For 7 crystals that contain germanium we calculated the formation energy, mean nearest-neighbour distance and density with rev-vdW-DF2, running Quantum ESPRESSO 7.5, and the results are summarised below. The mean atomic mass column is derived from the formula and is not a result of the runs.

| crystal | structure | formation energy (eV/atom) | mean nearest-neighbour distance (Å) | density (g/cm³) | mean atomic mass (u) |
|---|---|---|---|---|---|
| Si4GeC3 | P3m1 | 0.0274 | 1.957 | 3.430 | 27.63 |
| Ge2Sn2AsS2Cl | Pm | −0.3890 | 2.500 | 4.763 | 69.65 |
| CdGe2I6 | P-3m1 | −0.7049 | 3.016 | 5.207 | 113.23 |
| Ge4Te2SeS | Cm | −0.1726 | 2.601 | 5.402 | 82.09 |
| GeSn2C | P-6m2 | 1.1173 | 2.500 | 6.295 | 80.52 |
| Ge2BiSb3Te8 | R3m | −0.1225 | 2.999 | 6.553 | 124.31 |
| GePbSe2 | I4_1/amd | −0.3711 | 2.843 | 6.988 | 109.44 |

At the top end, GePbSe2 reaches a density of 6.988 g/cm³, and at the bottom end Si4GeC3 has 3.430 g/cm³. The density generally follows the mean atomic mass: where one is higher, the other is usually higher. The tendency does not hold for CdGe2I6 against GeSn2C: the mean atomic mass is higher for CdGe2I6 (113.23 u against 80.52 u), whereas its density is lower (5.207 g/cm³ against 6.295 g/cm³). With a volume per atom of 36.11 Å³ against 21.24 Å³ for GeSn2C, CdGe2I6 ends up less dense even though its atoms are heavier.